## Crystals that contain rubidium: maximum zone-centre phonon frequency without LO shift, minimum direct gap, refractive index and birefringence

For this comparison I took 9 crystals that contain rubidium and calculated their maximum zone-centre phonon frequency without LO shift, minimum direct gap, refractive index and birefringence with PBE, using VASP.

\begin{tabular}{lrrrrr}
\hline
crystal & structure & max. phonon at Γ, no LO shift (cm⁻¹) & minimum direct gap (eV) & long-wavelength refractive index & birefringence, extraordinary less ordinary index \\
\hline
RbIO4 & I4\_1/a & 809.91 & 2.48 & 1.60 & 0.02 \\
RbKCd2F6 & Fm-3m & 479.39 & 3.10 & 1.53 & 0.00 \\
Cs2RbYCl6 & Fm-3m & 272.88 & 4.96 & 1.57 & 0.00 \\
Rb2TiCl6 & Fm-3m & 316.04 & 2.19 & 1.75 & 0.00 \\
RbNaF2 & R-3m & 266.86 & 5.57 & 1.42 & 0.00 \\
Rb2TiF6 & P-3m1 & 565.12 & 4.86 & 1.51 & -0.02 \\
RbBF4 & P4/mbm & 1297.97 & 6.01 & 1.52 & -0.06 \\
RbIO3 & R3m & 716.98 & 2.84 & 1.84 & -0.14 \\
RbMgScN2 & P-4m2 & 485.73 & 2.14 & 2.18 & -0.35 \\
\hline
\end{tabular}

The refractive index and the minimum direct gap largely move against each other: the higher the one, the smaller the other, as a rule. The rule does not hold for Cs2RbYCl6 compared with RbKCd2F6. Its refractive index is higher (1.57 versus 1.53), but its minimum direct gap is larger (4.96 eV versus 3.10 eV). The minimum direct gaps range from 2.14 eV for RbMgScN2 up to 6.01 eV for RbBF4.